**Films with (100) faces compared by work function and density of states near the Fermi level**

For 16 films with (100) faces, the following table gives the work function and density of states near the Fermi level as calculated with r2SCAN in VASP. The crystal structures had been relaxed beforehand with LDA.

| crystal | crystal structure | film | work function (eV) | DOS within 0.2 eV of the Fermi level (states/eV per atom) |
|---|---|---|---|---|
| PdPt(100) | P4/nmm | 8.2 Å | 5.11 | 1.908 |
| Co3Ni2Si10(100) | C2/m | 10.8 Å | 5.03 | 0.347 |
| MnP(100) | – | 8 Å, P at the surface | 4.97 | 0.921 |
| PtIrSi2(100) | – | 7 Å, Ir at the surface | 4.96 | 0.434 |
| Pt2IrRuSi4(100) | – | 7 Å, Ru at the surface | 4.82 | 0.501 |
| NiPt2IrSi4(100) | – | 7 Å, Ni at the surface | 4.79 | 0.357 |
| NbMoAs2(100) | Imm2 | 5.0 Å | 4.54 | 0.379 |
| InPd2As(100) | Pmn2_1 | 5.3 Å | 4.48 | 0.409 |
| W3Mo2(100) | C2/m | 12.8 Å | 4.39 | 0.676 |
| LuNi2B2C(100) | I4/mmm | 5.1 Å | 4.29 | 0.470 |
| LaPd2Sb2(100) | P4/nmm | 6.9 Å | 4.13 | 0.452 |
| Nb2W3Mo2(100) | C2/m | 9.9 Å | 3.85 | 0.700 |
| Al2GaAsN2(100) | I-4m2 | 8.4 Å | 3.66 | 0.085 |
| Ta5VC6(100) | C2/m | 19.8 Å | 3.52 | 0.293 |
| Sc2Ni2Sn(100) | P4/mbm | 7.0 Å | 3.48 | 0.664 |
| LaNiBN(100) | P4/nmm | 7.4 Å | 2.93 | 0.416 |

The density of states near the Fermi level does not follow the work function in any obvious way across this set of crystals. Taking the 3 crystals that contain palladium on their own, their density of states near the Fermi level averages 0.923 states/eV per atom. For the remaining crystals the mean is 0.480 states/eV per atom.